Calculated values of net spin moment per atom and work function follow for 8 sheets that contain oxygen. Method: PBE+D3(BJ). Program: VASP.

| crystal | form | net moment per atom (μB) | work function (eV) |
|---|---|---|---|
| NdIO | single layer | 1.00 | 5.2 |
| Mn3CrO8 | single layer | 0.92 | 7.2 |
| Mn2FeO6 | single layer | 0.89 | 7.3 |
| VOF | 2 layers | 0.67 | 5.5 |
| CrNiO4 | single layer | 0.33 | 7.3 |
| CoO2 | 5 layers | 0.31 | 7.7 |
| CrCo3O8 | single layer | 0.27 | 7.5 |
| CoNiO4 | 2 layers | 0.17 | 7.7 |

Mn3CrO8 and CrNiO4 have nearly the same work function (7.2 eV and 7.3 eV) but clearly different net spin moment per atom: 0.92 μB against 0.33 μB. Crystals with a larger work function mostly have a smaller net spin moment per atom. Not every pair follows the tendency. Mn3CrO8 has a larger work function than VOF (7.2 eV and 5.5 eV), but its net spin moment per atom is larger (0.92 μB and 0.67 μB). The 3 crystals that contain cobalt have a mean work function of 7.6 eV. The others average 6.5 eV.